For 14 crystals of four elements, the effective hole mass and band gap shown below come from calculations with r2SCAN, run in VASP. Mean atomic mass comes straight from the formula rather than from the calculations.

```
crystal             mean atomic mass (u)  hole mass (mₑ)  band gap (eV)
LaYIn2O6 (P3m1)                       55            5.68          1.984
Ti3ZnCdO8 (R3m)                       35            1.99          2.438
La2CdNiO6 (R-3)                       54            1.80          1.497
La2NiHgO6 (R-3)                       63            1.08          1.095
LaCuSO (P4/nmm)                       63            0.88          1.964
AlGa4BN6 (P3m1)                       33            0.62          2.882
Mg2CdSe2S (Cmc2_1)                    59            0.58          2.723
Mg5HgTe3S3 (P3m1)                     67            0.55          0.728
Mg5HgSe2S4 (P3m1)                     51            0.53          1.653
GaCuSeS (Pmm2)                        61            0.28          0.526
Cd8Te6SeS (Pmm2)                     111            0.22          0.955
AlGa2AsP2 (P3m1)                      51            0.22          1.616
AlGa3Sb2As2 (Pmm2)                    79            0.10          0.572
AlGa2In2Sb5 (C222)                   100            0.07          0.370
```

AlGa4BN6 tops the list for band gap with 2.882 eV, while AlGa2In2Sb5 comes last with 0.370 eV. By and large, the larger the band gap, the lower the mean atomic mass. Mg2CdSe2S and Mg5HgSe2S4 go against this tendency. Mg2CdSe2S has the larger band gap (2.723 eV against 1.653 eV), yet its mean atomic mass is higher than that of Mg5HgSe2S4: 59 u compared with 51 u. LaCuSO and La2CdNiO6 break the pattern too: LaCuSO has the larger band gap of the two (1.964 eV against 1.497 eV), yet its mean atomic mass of 63 u is higher than the 54 u of La2CdNiO6.